This page collects calculated work function, mean nearest-neighbour distance and density of states near the Fermi level for 20 films that contain aluminium. The calculations used PBEsol in the unnamed code.

| crystal | crystal structure | film | work function (eV) | mean nearest-neighbour distance (Å) | DOS within 0.2 eV of the Fermi level (states/eV per atom) |
|---|---|---|---|---|---|
| Al2CoIr(110) | – | 8 Å, Al at the surface | 5.021 | 2.4795 | 0.62 |
| Al3Ru4Mo(100) | I4/mmm | 4.2 Å | 4.854 | 2.5231 | 1.30 |
| AlCoCu(110) | I4mm | 10.0 Å | 4.805 | 2.3986 | 0.75 |
| Al6Ni5Ru5Ge4(110) | – | 10 Å, Ge at the surface | 4.765 | 2.5001 | 0.35 |
| TiTaAl2Ru4(11-20) | R-3m | 6.4 Å | 4.649 | 2.5566 | 0.66 |
| Al2Co3Cu3(10-10) | R-3m | 5.8 Å | 4.526 | 2.3549 | 0.93 |
| TaNbAl6(010) | C2/m | 7.7 Å | 4.402 | 2.6857 | 0.57 |
| Al4CoIr2(0001) | R-3m | 6.6 Å | 4.399 | 2.4709 | 0.52 |
| TiTaAlSi3(110) | – | 8 Å, Al at the surface | 4.343 | 2.5267 | 0.51 |
| Al2In3Ag2(001) | – | 7 Å, Al at the surface | 4.292 | 2.8274 | 0.43 |
| Nb2Al3Cu(10-10) | P6_3/mmc | 8.8 Å | 4.265 | 2.5764 | 0.63 |
| Al3Cu(010) | C2/m | 7.0 Å | 4.238 | 2.6078 | 0.41 |
| Al2InCu3(100) | – | 11 Å, In at the surface | 4.236 | 2.5410 | 0.32 |
| TiAl2(100) | Cmmm | 3.9 Å | 4.217 | 2.7528 | 0.79 |
| Ti2Al3Co3(11-20) | R3m | 4.1 Å | 3.940 | 2.4088 | 1.08 |
| Y2Al3SiSn(010) | Cm | 6.2 Å | 3.918 | 2.7252 | 0.63 |
| ThLuAl6(11-20) | P-6m2 | 6.3 Å | 3.866 | 2.8025 | 0.80 |
| Ti3Ta2AlC3(11-20) | – | 9 Å, Al at the surface | 3.864 | 2.0671 | 0.59 |
| AlMoSi(001) | – | 8 Å, Al at the surface | 3.380 | 2.5860 | 0.74 |
| ThAlRh(10-10) | P-62m | 12.3 Å | 2.989 | 2.7130 | 0.71 |

The highest density of states near the Fermi level in the table belongs to Al3Ru4Mo(100), at 1.30 states/eV per atom. The lowest belongs to Al2InCu3(100), at 0.32 states/eV per atom. Sorting by mean nearest-neighbour distance does not bring any clear order into the density of states near the Fermi level. The mean nearest-neighbour distance of Al3Ru4Mo(100) (2.5231 Å) is close to that of Al6Ni5Ru5Ge4(110) (2.5001 Å). The density of states near the Fermi level, however, is 1.30 states/eV per atom for Al3Ru4Mo(100) and 0.35 states/eV per atom for Al6Ni5Ru5Ge4(110).